Shown below are 16 crystals that contain tantalum with their elastic constant C13, electron mean free path at 300 K and volume per atom. All values were calculated with PBEsol using the unnamed code.

```
crystal,structure,C13 (GPa),electron mean free path at 300 K (nm),volume per atom (Å³)
TaVN,P3m1,178,7.3,11.81
TaMoAsC,P3m1,173,4.9,13.33
TaB2,P6/mmm,214,6.6,9.03
HfTi2TaN4,I-4m2,122,2.5,10.17
Ta3VN2,P3m1,207,6.3,12.53
TaRuWC,P-6m2,200,3.2,13.11
TaSiC2,R-3m,129,7.0,9.68
Ta2P3,P-6m2,144,4.2,16.40
ZrTaAl2,P4/mmm,104,7.4,17.46
TaAlIr2,P4/mmm,192,18.3,14.48
TaWMoP3,R3,180,7.7,14.60
TaVMoC2,R3m,218,2.8,11.24
TaNbAg2,P4/mmm,149,4.5,16.85
TiTaN,P3m1,137,12.2,12.59
Ta3Nb,P4/mmm,162,3.3,17.65
TaNbSi4,P4/mmm,107,12.4,14.44
```

The electron mean free path at 300 K ranges from 2.5 nm for HfTi2TaN4 to 18.3 nm for TaAlIr2. Knowing the elastic constant C13 of a crystal in this table says little about its electron mean free path at 300 K.